**Results for crystals of three elements: net spin moments per atom**

HSE06 calculations in VASP gave the net spin moments per atom listed here for 9 crystals of three elements. The structures used here came from an earlier relaxation with PBE. Unlike the other columns, the mean atomic mass followed directly from the formula.

```
crystal                   net moment per atom (μB)  mean atomic mass (u)
Li2CoCl4 (Cmmm)                                0.4                  30.7
KNiF3 (cubic perovskite)                       0.0                  31.0
CrInO3 (R3c)                                   0.6                  43.0
MnSnO3 (R-3)                                   0.0                  44.3
CeClO (P4/nmm)                                 0.3                  63.9
PrClO (P4/nmm)                                 0.7                  64.1
K2MnTe2 (Ibam)                                 1.0                  77.7
MnCdTe2 (P3m1)                                 1.2                 105.6
MnHgTe2 (P-4m2)                                1.2                 127.7
```

Of the crystals listed, 3 contain tellurium. Their mean net spin moment per atom was 1.1 μB, that of the others 0.3 μB. On the whole, a larger net spin moment per atom went with a higher mean atomic mass in this table. The comparison of Li2CoCl4 with MnSnO3 ran the other way. With 0.4 μB against 0.0 μB, Li2CoCl4 had the larger net spin moment per atom, yet its mean atomic mass of 30.7 u was lower than the 44.3 u of MnSnO3. A further case was recorded for CrInO3 and CeClO. Of the two, CrInO3 had the larger net spin moment per atom, at 0.6 μB against 0.3 μB. Its mean atomic mass, however, was lower: 43.0 u for CrInO3 against 63.9 u for CeClO.